The formation energy and mean nearest-neighbour distance of 14 crystals that contain hafnium are listed below. They were computed with VASP, using PBEsol. The mean atomic mass follows directly from the formula. No calculation is needed for it.

```
crystal      structure  formation energy (eV/atom)  mean atomic mass (u)  mean nearest-neighbour distance (Å)
Hf2GaPt           Pmmm                       -0.70                 155.4                               2.8715
HfCrN2           P-3m1                       -1.02                  64.6                               2.1446
Hf2VB6            R-3m                       -0.93                  52.5                               1.9805
HfTi3O8           P2/m                       -3.24                  37.5                               1.9696
HfSnSe2S2           P1                       -0.80                  86.5                               2.5917
SrHfS3            P4mm                       -1.74                  72.5                               2.5589
KYHf2O6         P4/mmm                       -3.29                  58.1                               2.1790
Zr5HfN6           C2/m                       -1.98                  59.9                               2.2574
LiHf5            P-62m                        0.17                 149.9                               3.0480
Zr3HfSi6Ge2         C2                       -0.64                  63.8                               2.6548
Zr2HfTiS4O4         C2                       -2.22                  50.1                               2.0937
HfZn4SnO8         P2/m                       -1.96                  49.1                               1.9575
HfSi4Ge4C          R3m                        0.34                  59.3                               2.2581
HfTi2MoO8         Cmm2                       -2.92                  41.5                               1.9737
```

Most crystals with a higher mean atomic mass also have a larger mean nearest-neighbour distance. The rule is not strict. The tendency fails for HfCrN2 and HfSi4Ge4C. Of the two, HfCrN2 has the higher mean atomic mass, with 64.6 u against 59.3 u. But the mean nearest-neighbour distance of HfCrN2 is smaller: 2.1446 Å against 2.2581 Å.

The tendency also fails for SrHfS3 and Zr3HfSi6Ge2. Of the two, SrHfS3 has the higher mean atomic mass, 72.5 u against 63.8 u. Even so, its mean nearest-neighbour distance of 2.5589 Å is smaller than the value of 2.6548 Å for Zr3HfSi6Ge2. HfCrN2 and Zr3HfSi6Ge2 have nearly the same mean atomic mass, 64.6 u and 63.8 u. Their mean nearest-neighbour distance differs clearly, 2.1446 Å against 2.6548 Å. The mean nearest-neighbour distance of LiHf5 is 3.0480 Å, the largest in the table. The mean nearest-neighbour distance of HfZn4SnO8 is 1.9575 Å, the smallest. A calculated crystal is not necessarily one that can be made. These calculations do not decide this. Some of the crystals here are known only on paper.